In GPAW, with PBEsol, the band gaps were calculated for 9 crystals of space group R-3c, and the table reports the results. Before these calculations, all structures were relaxed with PBE. The column of mean atomic mass needs no calculation, since it follows from the formula.

| crystal | mean atomic mass (u) | band gap (eV) |
|---|---|---|
| Tl2O3 | 91 | 0.00 |
| VAl5 | 31 | 0.00 |
| LaGaSe3 | 89 | 0.00 |
| In2Se3 | 93 | 0.00 |
| In2S3 | 65 | 0.15 |
| LaCrO3 | 48 | 1.33 |
| LiNbO3 | 30 | 2.44 |
| MgCO3 | 17 | 4.92 |
| ScF3 | 25 | 6.05 |

Where the mean atomic mass is higher, the band gap is usually smaller. With a mean atomic mass of 65 u, In2S3 exceeds VAl5 (31 u) in this respect, yet the band gap of In2S3, 0.15 eV, is larger than that of VAl5, 0.00 eV.